Results for crystals of the ReO3 type: band gaps

Below are calculated values of the band gaps for 6 crystals of the ReO3 type. The method is PBEsol, and the program is Elk. The geometry of each crystal was relaxed beforehand, using HSE06. The mean atomic mass is not a result of the calculations. It follows from the formula.

| crystal | mean atomic mass (u) | band gap (eV) |
|---|---|---|
| Ag3P | 89 | 1.3 |
| Cu3As | 66 | 0.9 |
| Cu3P | 55 | 0.6 |
| WO3 | 58 | 0.6 |
| Na3P | 25 | 0.3 |
| Cu3N | 51 | 0.2 |

The band gap ranges from 0.2 eV for Cu3N to 1.3 eV for Ag3P. As a tendency, the mean atomic mass is higher in crystals whose band gap is larger. This does not hold for every pair. Na3P does not fit the pattern when set beside Cu3N. Its band gap is larger (0.3 eV against 0.2 eV). Its mean atomic mass is lower (25 u against 51 u). Consider Cu3N 0.2 eV, Cu3P 0.6 eV, Cu3As 0.9 eV. Only one element changes, going down its group. The band gap grows each time.